Computed mean nearest-neighbour distance and reflectance at 589 nm of selected crystals that contain sulfur

This table lists the mean nearest-neighbour distance and reflectance at 589 nm of 10 crystals that contain sulfur, calculated with r2SCAN+D3(BJ) in VASP. Mean atomic masses are included for reference. They follow from the formula of each crystal.

| crystal | structure | mean atomic mass (u) | mean nearest-neighbour distance (Å) | reflectance at 589 nm (%) |
|---|---|---|---|---|
| AgAuS2 | C2/m | 92.24 | 2.390 | 43.7 |
| SiSbTe2S | P1 | 87.42 | 2.425 | 44.7 |
| TaS2 | R-3m | 81.69 | 2.465 | 38.5 |
| HfS2 | P6_3/mmc | 80.87 | 2.554 | 31.6 |
| Zr2PtS6 | P-31m | 63.32 | 2.457 | 39.3 |
| SnS2 | P6_3mc | 60.94 | 2.567 | 25.5 |
| SnS2 | P6_3/mmc | 60.94 | 2.609 | 32.2 |
| ZrS2 | P6_3/mmc | 51.78 | 2.582 | 29.3 |
| ZrS2 | CdI2 type | 51.78 | 2.562 | 38.3 |
| TiS2 | P6_3/mmc | 37.33 | 2.435 | 27.7 |

A higher mean atomic mass goes, for most of the crystals, with a higher reflectance at 589 nm. HfS2 and ZrS2 (CdI2 type) run against the tendency: with a mean atomic mass of 80.87 u against 51.78 u, HfS2 has the higher mean atomic mass, whereas its reflectance at 589 nm, 31.6 % against 38.3 %, is lower. The reflectance at 589 nm ranges from 25.5 % for SnS2 (P6_3mc) to 44.7 % for SiSbTe2S.